Crystals of three elements, band gap and effective electron mass

Here are 12 crystals of three elements. Their band gap and effective electron mass were calculated with r2SCAN+D4 in VASP 6.6.1. Relaxation was done separately, with PBE. The mean atomic mass is not a computed result, it follows from the formula.

```
crystal  structure  mean atomic mass (u)  band gap (eV)  electron mass (mₑ)
GaInP2         R3m                 61.62           1.02                 0.1
GaInP2          Cm                 61.62           1.15                 0.1
MgZn6O7       Imm2                 37.76           1.33                 0.2
In2CdO4     spinel                 58.01           1.42                 0.2
Al3GaP4      P-43m                 34.32           1.97                 0.4
Ga2CdO4     spinel                 45.12           2.12                 0.2
Mg3Se2S      P-6m2                 43.82           2.37                 0.5
Ba3Se2S      P-6m2                100.33           2.41                 0.6
Sr3Se2S      P-6m2                 75.48           2.58                 0.6
AlInO3         R3c                 37.96           2.89                 0.3
AlB3N4        P3m1                 14.43           4.12                 0.7
Li3AsO4     Pmn2_1                 19.97           4.78                 0.6
```

Li3AsO4 has the largest band gap (4.78 eV), GaInP2 (R3m) the smallest (1.02 eV). The effective electron mass and the band gap tend to move together: larger effective electron mass, larger band gap. Compare Mg3Se2S and AlInO3: the effective electron mass of Mg3Se2S is larger (0.5 mₑ against 0.3 mₑ), while its band gap is smaller (2.37 eV against 2.89 eV).